# Table of electron affinity, ionisation energy and band gap for films that contain gallium

For 7 films that contain gallium, the electron affinity, ionisation energy and band gap were computed with optB88-vdW, using CP2K 2026.2. The results are given in the table. We took the structures as relaxed with r2SCAN and did not relax them again.

| crystal | crystal structure | film | electron affinity (eV) | ionisation energy (eV) | band gap (eV) |
|---|---|---|---|---|---|
| GaIn5N6(10-10) | P31m | 15.6 Å | 5.22 | 5.50 | 0.281 |
| GaInAs2(11-20) | R3m | 6.2 Å | 4.72 | 5.13 | 0.406 |
| Al4GaAs5(010) | Cm | 4.0 Å | 3.81 | 5.79 | 1.985 |
| Ga4InP5(010) | Cm | 7.8 Å | 4.24 | 5.55 | 1.308 |
| GaCuO2(11-20) | R-3m | 8.9 Å | 4.35 | 4.94 | 0.584 |
| GaIn4Sb5(100) | I-4m2 | 4.6 Å | 4.20 | 4.94 | 0.742 |
| Al2GaAsP2(11-20) | P3m1 | 3.9 Å | 3.84 | 5.99 | 2.142 |

Crystals with a larger band gap mostly have a smaller electron affinity, though this is a tendency and not a strict rule. Compare Ga4InP5(010) with GaIn4Sb5(100). Although Ga4InP5(010) has the larger band gap (1.308 eV versus 0.742 eV), its electron affinity of 4.24 eV is larger than the 4.20 eV of GaIn4Sb5(100).